Distance to the site's neighbours and change in volume per atom of fluorine-doped crystals that contain oxygen

Here we have 6 fluorine-doped crystals that contain oxygen, and for each one the table lists the distance to the site's neighbours and change in volume per atom, all calculated with PBE+D3(BJ) in VASP.

| crystal | crystal structure | defect | mean distance to neighbours (Å) | change in volume (%) |
|---|---|---|---|---|
| CdH2O2 | P-3m1 | F-doped, −1.6% biaxial strain in the (0001) plane, cell of 30 atoms | 1.591 | 2.5 |
| VWO4 | P-6m2 | F-doped, cell of 24 atoms | 2.119 | 0.6 |
| PtRhO4 | P3m1 | F-doped, cell of 24 atoms | 2.216 | 0.4 |
| HfO2 | CdI2 type | F-doped, cell of 27 atoms | 2.274 | -2.0 |
| HgO | Pnma | F-doped, cell of 32 atoms | 2.287 | -1.3 |
| SnO | P4/nmm | F-doped, cell of 32 atoms | 2.398 | -1.2 |

Of all the crystals here, F-doped CdH2O2 gives the largest change in volume per atom, 2.5 %, and F-doped HfO2 the smallest change in volume per atom, -2.0 %. As a rough rule in this table, a larger change in volume per atom goes along with a smaller distance to the site's neighbours, with some exceptions. One exception is F-doped SnO against F-doped HfO2: F-doped SnO has the larger change in volume per atom (-1.2 % against -2.0 %), yet its distance to the site's neighbours is larger, 2.398 Å against 2.274 Å.